Table of work function and surface energy, films with (110) faces that contain arsenic

Below, 10 films with (110) faces that contain arsenic with their work function and surface energy, each value calculated at the PBEsol level in GPAW 26.7.0.

```
crystal       crystal structure    film  work function (eV)  surface energy (J/m²)
AgAsPI(110)                Pmm2   8.2 Å                5.18                   0.08
SnAs(110)             rock salt   8.1 Å                4.84                   0.58
ZnSnAs2(110)              I-42d   6.2 Å                4.91                   0.68
TaAs(110)                I4_1md   7.3 Å                4.32                   2.20
InAs(110)             rock salt   8.0 Å                4.77                   0.59
NbAs2(110)               I4/mmm   7.2 Å                4.49                   0.98
MnPtAs(110)        half-Heusler   8.4 Å                4.60                   1.28
NbAs(110)                I4_1md   6.1 Å                3.90                   2.15
TaAs2(110)                 C2/m  12.5 Å                5.03                   1.58
AlWAs(110)                 I4mm   7.0 Å                4.19                   1.98
```

The largest work function in the table belongs to AgAsPI(110) (5.18 eV), the smallest to NbAs(110) (3.90 eV). Crystals with a larger work function tend to have a lower surface energy, though not without exceptions. TaAs2(110) goes against this: its work function is larger than that of InAs(110) (5.03 eV against 4.77 eV), yet its surface energy is higher (1.58 J/m² against 0.59 J/m²).